Here are 11 crystals that contain carbon together with their formation energy, longitudinal speed of sound and Poisson's ratio. These values are calculated, not measured: the method is PET-OMAD-S, and the program is UPET. Note the difference in kind here: the mean atomic mass comes from the formula alone, not from the calculations.

| crystal | mean atomic mass (u) | formation energy (eV/atom) | longitudinal speed of sound (km/s) | Poisson's ratio |
|---|---|---|---|---|
| HfWSiC (Pmmm) | 100.61 | 0.29 | 5.098 | 0.307 |
| Hf6CN5 (C2/m) | 96.08 | -1.82 | 5.893 | 0.240 |
| Ta2Nb2CN (P3m1) | 95.62 | -0.78 | 5.352 | 0.337 |
| SiSnPbC (Pmm2) | 91.50 | 0.87 | 4.003 | 0.317 |
| Ta2VMoC2 (P3m1) | 88.80 | -0.50 | 5.636 | 0.313 |
| ZrHf2CN2 (P3m1) | 81.37 | -1.69 | 6.243 | 0.234 |
| Ta2VC3 (P-3m1) | 74.81 | -0.61 | 6.619 | 0.260 |
| WGeC2 (P3m1) | 70.12 | 0.63 | 5.576 | 0.347 |
| NbSiC2 (P6_3mc) | 36.25 | 0.12 | 7.741 | 0.326 |
| Li4Al3GaC4 (P-43m) | 18.87 | -0.07 | 9.674 | 0.141 |
| CaMg2C3N6 (C2/m) | 17.40 | -0.77 | 7.207 | 0.354 |

The highest longitudinal speed of sound in the table belongs to Li4Al3GaC4 (9.674 km/s). The lowest belongs to SiSnPbC (4.003 km/s). Comparing the columns, crystals with a higher mean atomic mass mostly have a lower longitudinal speed of sound. Compare Hf6CN5 and SiSnPbC. Hf6CN5 has the higher mean atomic mass, 96.08 u against 91.50 u. But its longitudinal speed of sound, 5.893 km/s, is higher than the 4.003 km/s of SiSnPbC. ZrHf2CN2 and WGeC2 also go against the tendency. The mean atomic mass of ZrHf2CN2 is higher (81.37 u versus 70.12 u), and still the longitudinal speed of sound of ZrHf2CN2, at 6.243 km/s, is higher than that of WGeC2, at 5.576 km/s.